# Defect formation energy, gap between filled and empty levels, outward shift of the neighbours and maximum shift of a host atom across point defects in crystals that contain sulfur

For 13 point defects in crystals that contain sulfur, the table gives the defect formation energy, gap between filled and empty levels, outward shift of the neighbours and maximum shift of a host atom as calculated with PBE in VASP.

```
crystal,crystal structure,defect,defect formation energy (eV),gap between filled and empty levels (eV),mean outward shift of neighbours (Å),max. shift of a host atom (Å)
Zn5CdS6,P3m1,"S vacancy (site 1 of 6), cell of 35 atoms",3.51,1.618,-0.086,0.75
Zn2BeTeS2,Imm2,"Te vacancy, cell of 29 atoms",2.02,1.846,-0.130,0.74
Cd5Se2S3,R3m,"Se vacancy (site 2 of 2), cell of 29 atoms",2.62,0.922,-0.321,0.55
Zn4CdS5,R3m,"S vacancy (site 1 of 5), cell of 29 atoms",1.75,1.891,-0.292,0.51
Zn3Cd2S5,R3m,"S-on-Cd antisite (site 1 of 2), cell of 30 atoms",3.05,1.007,-0.036,0.36
Cd5Te4S,R3m,"Cd vacancy (site 2 of 5), cell of 29 atoms",2.69,0.000,0.129,0.30
GaInCu2S4,I-4,"In-on-Cu antisite (site 2 of 2), cell of 32 atoms",2.14,0.000,0.271,0.27
Mg4TeSeS2,P3m1,"Te-on-Se antisite, cell of 32 atoms",1.01,1.388,0.142,0.16
Ce2TeS2,P-3m1,"S-on-Te antisite, cell of 30 atoms",-0.27,0.000,-0.124,0.13
Cd4Hg2Se3S3,P3m1,"Se-on-S antisite (next to 1 Cd and 3 Hg), cell of 36 atoms",-0.10,0.032,0.086,0.10
Zn3Se2S,P6_3mc,"S-on-Se antisite (site 1 of 2), cell of 36 atoms",-0.19,1.292,-0.091,0.09
Cd7Se2S5,R3m,"Se-on-S antisite (site 1 of 5), cell of 42 atoms",0.04,0.582,0.085,0.09
MgCdS2,R-3m,"Mg-on-Cd antisite, cell of 28 atoms",-1.85,1.483,-0.065,0.07
```

Of all entries, the S vacancy in Zn5CdS6 has the highest defect formation energy (3.51 eV) and the Mg-on-Cd antisite in MgCdS2 the lowest defect formation energy (-1.85 eV). In most cases, a crystal with a higher defect formation energy also has a larger maximum shift of a host atom. Not all crystals follow this. The S-on-Cd antisite in Zn3Cd2S5 has a higher defect formation energy than the Te vacancy in Zn2BeTeS2 (3.05 eV against 2.02 eV) but a smaller maximum shift of a host atom (0.36 Å against 0.74 Å). The energies given are for neutral defects whose atoms are exchanged with the pure elements.